Here we compare 7 crystals that contain bismuth. For each one the table gives the volume per atom and elastic constant C12. The values come from LDA calculations in GPAW 26.7.0. LDA usually gives volumes slightly smaller than measured ones. So its densities come out slightly too high.

```
crystal     structure  volume per atom (Å³)  C12 (GPa)
LaScAlBiO6         R3                  11.7        150
ScAlBi2O6          R3                  11.9        138
NaTi2BiO6        P4mm                  11.7         81
Li2CuBi       Heusler                  15.8         55
Cs2NaBiF6       Fm-3m                  17.8         26
Na3BiSe4        I-43m                  24.3         19
BaLiBi       P6_3/mmc                  31.2         14
```

ScAlBi2O6 and NaTi2BiO6 match closely in volume per atom, at 11.9 Å³ and 11.7 Å³. In elastic constant C12 they differ clearly, with 138 GPa and 81 GPa. The table shows a trend. The elastic constant C12 is usually lower in crystals whose volume per atom is larger. An exception is ScAlBi2O6 against NaTi2BiO6: ScAlBi2O6 has the larger volume per atom of the two (11.9 Å³ against 11.7 Å³), yet its elastic constant C12 of 138 GPa is higher than that of NaTi2BiO6 (81 GPa). The mean volume per atom is 11.8 Å³ for the 3 crystals that contain oxygen and 22.3 Å³ for all others.